Density of states near the Fermi level and maximum atomic spin moment of point defects in crystals that contain manganese

We collect here the density of states near the Fermi level and maximum atomic spin moment of 9 point defects in crystals that contain manganese. PBE calculations in SIESTA provide every value. Before these calculations, the crystal structures had been relaxed with PBEsol.

| crystal | crystal structure | defect | DOS within 0.4 eV of the Fermi level (states/eV per atom) | max. spin moment of an atom (μB) |
|---|---|---|---|---|
| MnS | rock salt | 25% Cr | 0.57 | 4.1 |
| Mn2Pt2SnSb | R3m | 12.5% Cr | 0.44 | 3.9 |
| KMnAs | P4/nmm | As-on-Mn antisite, cell of 24 atoms | 0.23 | 3.9 |
| MnInO3 | P6_3/mmc | In-on-Mn antisite, cell of 30 atoms | 0.12 | 3.6 |
| MnCoNi3Pt3 | P4mm | 16.7% Fe | 1.04 | 3.5 |
| MnFe2Ni9 | P4/mmm | 5.56% Au | 0.72 | 3.3 |
| MnFe3Ni12 | P4/mmm | 8.33% Co | 0.84 | 3.1 |
| MnS2 | Fd-3m | 12.5% Cr | 0.39 | 2.9 |
| MnGa | P4/mmm | 6.25% Mo, +1.5% biaxial strain in the (001) plane | 0.54 | 2.6 |

The In-on-Mn antisite in MnInO3 has the lowest density of states near the Fermi level of the set and MnCoNi3Pt3 with 16.7% Fe the highest, with 0.12 states/eV per atom and 1.04 states/eV per atom. The maximum atomic spin moment and the density of states near the Fermi level show no clear relation in this table. Averaged over the 3 crystals that contain nickel, the density of states near the Fermi level comes to 0.87 states/eV per atom, compared with 0.38 states/eV per atom for the rest.